**Calculated volume per atom, maximum zone-centre phonon frequency without LO shift and density of crystals of space group P2/m**

Calculations with PBE in CP2K 2026.2 gave the volume per atom, maximum zone-centre phonon frequency without LO shift and density of 6 crystals of space group P2/m, which are collected in the table below. Unlike the other columns, the mean atomic mass was taken from the formula rather than calculated.

```
crystal    volume per atom (Å³)  max. phonon at Γ, no LO shift (cm⁻¹)  mean atomic mass (u)  density (g/cm³)
Y3Sc2InN6                 13.47                                   610                 46.29              5.7
Ti2SiGe                   15.65                                   336                 49.11              5.2
ReMoTe2C2                 17.99                                   813                 93.56              8.6
Si3Ge                     21.19                                   490                 39.22              3.1
Ge3Sn                     27.27                                   257                 84.15              5.1
Pb6Te5Se                  34.47                                   116                163.35              7.9
```

The largest volume per atom in the table was that of Pb6Te5Se (34.47 Å³), and the smallest was that of Y3Sc2InN6 (13.47 Å³). On the whole, where the maximum zone-centre phonon frequency without LO shift was higher, the volume per atom was smaller. One exception was ReMoTe2C2, whose maximum zone-centre phonon frequency without LO shift of 813 cm⁻¹ was higher than the 610 cm⁻¹ of Y3Sc2InN6, while its volume per atom, 17.99 Å³, was larger than that of Y3Sc2InN6, 13.47 Å³.